The density of states near the Fermi level, maximum atomic spin moment and maximum atomic orbital moment of 10 crystals of three elements are tabulated below. I obtained them from calculations with PBEsol+SOC, carried out in VASP 6.6.1. The geometries come from an earlier relaxation with PBEsol. Unlike the calculated columns, the mean atomic mass needs nothing beyond the formula.

```
crystal    structure  DOS within 0.2 eV of the Fermi level (states/eV per atom)  mean atomic mass (u)  max. spin moment of an atom (μB)  max. orbital moment of an atom (μB)
MnNiGe      P6_3/mmc                                                       0.67                 62.09                             2.585                                0.012
Mn3Ge2Pb      P6/mmm                                                       0.48                 86.21                             2.019                                0.020
TiCrO3           R3c                                                       0.51                 29.57                             2.126                                0.031
Ti3VS6           R-3                                                       0.58                 38.69                             1.485                                0.032
Mn4Co3Ni      P4/mmm                                                       0.86                 56.91                             3.142                                0.043
FeCo3Si2        C2/m                                                       0.91                 48.14                             2.407                                0.061
Fe2Ni3Pd3         Pm                                                       1.05                 75.88                             2.751                                0.062
AlFe6Ge2       P-62m                                                       0.88                 56.37                             2.128                                0.065
FeCo2Ni       P4/mmm                                                       0.94                 58.10                             2.598                                0.073
CaMn2Bi2       P-3m1                                                       1.16                113.58                             3.867                                0.078
```

The maximum atomic spin moment ranges from 1.485 μB for Ti3VS6 to 3.867 μB for CaMn2Bi2. Density of states near the Fermi level and maximum atomic spin moment broadly move together. Most crystals with a higher density of states near the Fermi level also have a larger maximum atomic spin moment. Not every crystal fits. Compared with Mn4Co3Ni, FeCo3Si2 has a higher density of states near the Fermi level (0.91 states/eV per atom versus 0.86 states/eV per atom) but a smaller maximum atomic spin moment (2.407 μB versus 3.142 μB). Crystals that contain manganese (4 of them) average 2.903 μB in maximum atomic spin moment, while the remaining ones average 2.249 μB.